## Band gaps of crystals of space group P-43m

We calculated the band gaps of 12 crystals of space group P-43m at the rSCAN level with GPAW 26.7.0. The values are listed in the table below. The atomic positions and cell parameters used were those obtained from a previous PBEsol relaxation. The mean atomic mass requires no calculation, being determined by the composition of each crystal.

```
crystal	band gap (eV)	mean atomic mass (u)
Na3CaLaSe4	2.962	62.6
Al3InP4	2.047	40.0
Be4TeSe3	2.421	50.1
Hf3TiNi4Si4	0.862	77.5
Al3InSb4	1.220	85.4
Na3CaYSe4	3.054	57.1
Nb4Co4SnPb3	1.082	112.3
Au4SO	1.445	139.3
Cd4TeSe3	0.944	101.8
In4SbAs3	0.000	100.7
Al3InAs4	1.862	61.9
Na3CaLuSe4	2.918	66.7
```

In most cases, a crystal whose band gap is larger has a mean atomic mass that is lower. Au4SO and Hf3TiNi4Si4 depart from this trend: Au4SO has the larger band gap (1.445 eV against 0.862 eV), yet its mean atomic mass is higher (139.3 u against 77.5 u).